# Computed surface energy, minimum direct gap and electron affinity of films with (010) faces

The values below were calculated, not measured. They cover surface energy, minimum direct gap and electron affinity for 10 films with (010) faces and were obtained with PBEsol in VASP 6.6.1.

| crystal | crystal structure | film | surface energy (J/m²) | minimum direct gap (eV) | electron affinity (eV) |
|---|---|---|---|---|---|
| GaIn2BiSb2(010) | Imm2 | 9.2 Å | 0.436 | 0.25 | 4.050 |
| AlGa2In3As3P3(010) | Cm | 18.3 Å | 0.525 | 0.84 | 4.102 |
| Ga3InAs4(010) | Cm | 6.1 Å | 0.582 | 0.84 | 4.469 |
| Pb4Te2SeS(010) | C2/m | 8.8 Å | 0.338 | 1.02 | 3.779 |
| AlInAsP(010) | Pm | 18.4 Å | 0.690 | 1.23 | 4.307 |
| Ba2LaTaO6(010) | C2/m | 6.1 Å | 1.000 | 2.33 | 2.313 |
| NaLiAl2O4(010) | C2/m | 7.1 Å | 1.833 | 3.14 | 2.169 |
| CaCdS2O8(010) | Amm2 | 6.9 Å | 0.225 | 3.92 | 3.760 |
| YTaO4(010) | P2_1/c | 4.9 Å | 0.798 | 4.31 | 3.342 |
| BaSrI2F2(010) | P2_1/m | 4.6 Å | 0.281 | 4.54 | 1.872 |

A tendency showed between electron affinity and minimum direct gap: as one rose, the other mostly fell. AlInAsP(010) and GaIn2BiSb2(010) did not fit the tendency. AlInAsP(010) had the larger electron affinity, 4.307 eV against 4.050 eV, and still the larger minimum direct gap, 1.23 eV against 0.25 eV.

The electron affinity was almost equal for Pb4Te2SeS(010) and CaCdS2O8(010), at 3.779 eV and 3.760 eV, while the minimum direct gap differed clearly, at 1.02 eV and 3.92 eV. Of the crystals listed, Ga3InAs4(010) had the largest electron affinity, 4.469 eV, and BaSrI2F2(010) the smallest electron affinity, 1.872 eV. Averaged over the 4 crystals that contain indium, the electron affinity was 4.232 eV. For the rest it was 2.873 eV.